Calculated surface energy, mean nearest-neighbour distance and density of states near the Fermi level of films that contain tantalum

The following data cover 12 films that contain tantalum. For each crystal they give the surface energy, mean nearest-neighbour distance and density of states near the Fermi level, calculated with PBE in VASP 6.6.1.

<table>
<tr><th>crystal</th><th>crystal structure</th><th>film</th><th>surface energy (J/m²)</th><th>mean nearest-neighbour distance (Å)</th><th>DOS within 0.2 eV of the Fermi level (states/eV per atom)</th></tr>
<tr><td>TaAl(11-20)</td><td>WC type</td><td>8.8 Å</td><td>2.094</td><td>2.78</td><td>0.74</td></tr>
<tr><td>ZrTaMo(010)</td><td>Cmmm</td><td>6.9 Å</td><td>1.821</td><td>2.71</td><td>1.52</td></tr>
<tr><td>TaV(100)</td><td>Cmmm</td><td>6.4 Å</td><td>2.579</td><td>2.61</td><td>1.63</td></tr>
<tr><td>TiTa2Si4Ge2(001)</td><td>C222</td><td>13.4 Å</td><td>2.414</td><td>2.59</td><td>0.59</td></tr>
<tr><td>Ta2WSi6(001)</td><td>C222</td><td>6.6 Å</td><td>2.232</td><td>2.58</td><td>0.80</td></tr>
<tr><td>TaCo2Ag(110)</td><td>Heusler</td><td>8.5 Å</td><td>1.915</td><td>2.50</td><td>0.86</td></tr>
<tr><td>TiTaSi4(100)</td><td>Amm2</td><td>7.1 Å</td><td>1.751</td><td>2.48</td><td>0.46</td></tr>
<tr><td>ScTaRu2Si2(100)</td><td>Pmn2_1</td><td>8.0 Å</td><td>2.365</td><td>2.48</td><td>0.75</td></tr>
<tr><td>TaC(110)</td><td>rock salt</td><td>9.5 Å</td><td>3.173</td><td>2.17</td><td>0.38</td></tr>
<tr><td>TaWN2(100)</td><td>Imm2</td><td>8.8 Å</td><td>2.200</td><td>2.14</td><td>0.36</td></tr>
<tr><td>TaNbN2(11-20)</td><td>P-6m2</td><td>4.5 Å</td><td>2.402</td><td>2.03</td><td>0.73</td></tr>
<tr><td>TaSiC2(11-20)</td><td>R3m</td><td>8.0 Å</td><td>1.818</td><td>1.91</td><td>0.24</td></tr>
</table>

Of the crystals listed, TaV(100) has the highest density of states near the Fermi level, at 1.63 states/eV per atom. The lowest density of states near the Fermi level belongs to TaSiC2(11-20), at 0.24 states/eV per atom. Where the density of states near the Fermi level is higher, the mean nearest-neighbour distance is usually larger as well. A counterexample is found in TaCo2Ag(110) and TaAl(11-20). With 0.86 states/eV per atom against 0.74 states/eV per atom, TaCo2Ag(110) has the higher density of states near the Fermi level. With 2.50 Å against 2.78 Å, its mean nearest-neighbour distance is still smaller than that of TaAl(11-20). TaAl(11-20) and TaNbN2(11-20) have nearly the same density of states near the Fermi level, 0.74 states/eV per atom and 0.73 states/eV per atom. Their mean nearest-neighbour distances differ clearly, at 2.78 Å and 2.03 Å.